### Calculated longitudinal speed of sound and mean nearest-neighbour distance of crystals that contain tantalum

Calculations with SIESTA 5.4.2 at the vdW-DF level yielded the longitudinal speed of sound and mean nearest-neighbour distance reported below for 7 crystals that contain tantalum.

| crystal | longitudinal speed of sound (km/s) | mean nearest-neighbour distance (Å) |
|---|---|---|
| HfTaC2 (P-4m2) | 5.158 | 2.130 |
| TaHgO3 (cubic perovskite) | 5.165 | 2.198 |
| TaCdO3 (cubic perovskite) | 5.604 | 2.193 |
| TaCo3 (Cu3Au type) | 5.764 | 2.600 |
| TaZnO3 (cubic perovskite) | 6.043 | 2.173 |
| Li2TaNbO6 (R-3) | 6.778 | 2.016 |
| KTaO3 (cubic perovskite) | 7.127 | 2.192 |

The highest longitudinal speed of sound in the table is found for KTaO3, at 7.127 km/s, and the lowest for HfTaC2, at 5.158 km/s. Within this table, the mean nearest-neighbour distance and the longitudinal speed of sound show no clear relation to each other.